**Band gap, effective electron mass and formation energy for a set of crystals that contain sodium**

The band gap, effective electron mass and formation energy of 10 crystals that contain sodium were calculated with VASP 6.6.1 at the PBEsol level and are collected in the table. Note on the columns: the mean atomic mass is taken from the formula, not calculated.

<table>
<tr><th>crystal</th><th>mean atomic mass (u)</th><th>band gap (eV)</th><th>electron mass (mₑ)</th><th>formation energy (eV/atom)</th></tr>
<tr><td>Na4MgZn3As4 (I-42m)</td><td>51.01</td><td>0.5</td><td>0.06</td><td>−0.46</td></tr>
<tr><td>NaAsSe2 (R3m)</td><td>63.96</td><td>0.5</td><td>0.14</td><td>−0.51</td></tr>
<tr><td>K3Ba2NaSn2O8 (P1)</td><td>48.77</td><td>1.6</td><td>0.35</td><td>−1.84</td></tr>
<tr><td>NaBBr4 (Cmcm)</td><td>58.90</td><td>4.2</td><td>0.38</td><td>−0.97</td></tr>
<tr><td>NaInCl4 (R-3m)</td><td>46.60</td><td>1.7</td><td>0.43</td><td>−1.22</td></tr>
<tr><td>K3NaH4S4 (P1)</td><td>22.71</td><td>3.0</td><td>0.48</td><td>−0.73</td></tr>
<tr><td>NaPH4O5 (P2_1/m)</td><td>12.54</td><td>5.4</td><td>0.51</td><td>−1.69</td></tr>
<tr><td>Na2Si2O5 (I4_1/a)</td><td>20.24</td><td>4.1</td><td>0.51</td><td>−2.52</td></tr>
<tr><td>NaLiNb2O6 (R3m)</td><td>31.17</td><td>2.5</td><td>0.75</td><td>−2.59</td></tr>
<tr><td>Na2TeO3 (P-3)</td><td>36.93</td><td>3.2</td><td>1.10</td><td>−1.51</td></tr>
</table>

On the whole, the formation energy is lower where the effective electron mass is larger. The tendency does not hold for K3NaH4S4 against K3Ba2NaSn2O8: the effective electron mass is larger for K3NaH4S4 (0.48 mₑ against 0.35 mₑ), whereas its formation energy is higher (−0.73 eV/atom against −1.84 eV/atom). The formation energy ranges from −2.59 eV/atom for NaLiNb2O6 to −0.46 eV/atom for Na4MgZn3As4.

With PBEsol, band gaps are typically smaller than those measured.